# Calculated density of states near the Fermi level and maximum atomic spin moment of crystals of four elements

The density of states near the Fermi level and maximum atomic spin moment of 13 crystals of four elements were computed with rSCAN in VASP 6.6.1. The table collects the results. We took the structures from earlier relaxations with r2SCAN.

| crystal | DOS within 0.2 eV of the Fermi level (states/eV per atom) | max. spin moment of an atom (μB) |
|---|---|---|
| BaY2FeO6 (R-3) | 0.5 | 3.52 |
| La2AlRuO6 (R-3) | 0.4 | 0.76 |
| AlRuBi2O6 (R-3) | 0.4 | 0.77 |
| RbV2SbO6 (I-42m) | 0.4 | 1.10 |
| RbV2BiO6 (I-42m) | 0.3 | 1.08 |
| FeRuBi2O6 (R-3m) | 0.3 | 3.96 |
| KRu2BiO6 (Imm2) | 0.3 | 1.41 |
| AlRuBi2O6 (R-3m) | 0.3 | 0.79 |
| Ba2NbRuO6 (P4/mmm) | 0.2 | 0.88 |
| SrMnInO4 (I4mm) | 0.2 | 3.57 |
| AlIn2RuO6 (R-3) | 0.2 | 0.85 |
| SrCrInO4 (I4mm) | 0.1 | 2.75 |
| In2CuGeO6 (P-6m2) | 0.1 | 0.73 |

The largest maximum atomic spin moment in the table is that of FeRuBi2O6, 3.96 μB. The smallest is that of In2CuGeO6, 0.73 μB. The maximum atomic spin moment shows no clear trend with the density of states near the Fermi level. The 4 crystals that contain aluminium have a mean maximum atomic spin moment of 0.79 μB. The others have a mean of 2.11 μB.